Table of band gap on the k-point mesh and maximum atomic spin moment for crystals of space group P2/c

Calculations with r2SCAN in VASP 6.6.1 gave the band gap on the k-point mesh and maximum atomic spin moment of 11 crystals of space group P2/c, which the table reports. All calculations start from structures relaxed earlier with PBE+U. Gaps under 0.1 eV are given as zero. The calculations do not determine the mean atomic mass, which the formula gives.

```
crystal	gap on the k-point mesh (eV)	max. spin moment of an atom (μB)	mean atomic mass (u)
NaV2FeO7	1.45	4.09	26.61
KV2FeO7	1.45	4.09	28.07
RbTiV2O7	0.00	0.53	31.56
RbV2FeO7	1.44	4.09	32.29
RbV2NiO7	0.38	0.94	32.55
CsV2FeO7	1.43	4.09	36.60
MnAgMo2O8	0.38	3.73	40.23
Li2MnPtO4	1.14	4.50	40.99
TlFe3O6	0.49	4.06	46.79
NaVW2O8	0.93	1.79	47.47
FeWO4	0.46	3.66	50.61
```

Splitting the table gives 6 crystals that contain iron, with a mean band gap on the k-point mesh of 1.12 eV. The other crystals average 0.57 eV. In most cases, a larger band gap on the k-point mesh goes with a larger maximum atomic spin moment.

The tendency does not hold for NaV2FeO7 compared with Li2MnPtO4. Although the band gap on the k-point mesh of NaV2FeO7 is larger, at 1.45 eV against 1.14 eV, its maximum atomic spin moment of 4.09 μB is smaller than the 4.50 μB of Li2MnPtO4. A further exception concerns NaVW2O8 and MnAgMo2O8: NaVW2O8 has the larger band gap on the k-point mesh (0.93 eV against 0.38 eV), yet its maximum atomic spin moment is smaller (1.79 μB against 3.73 μB).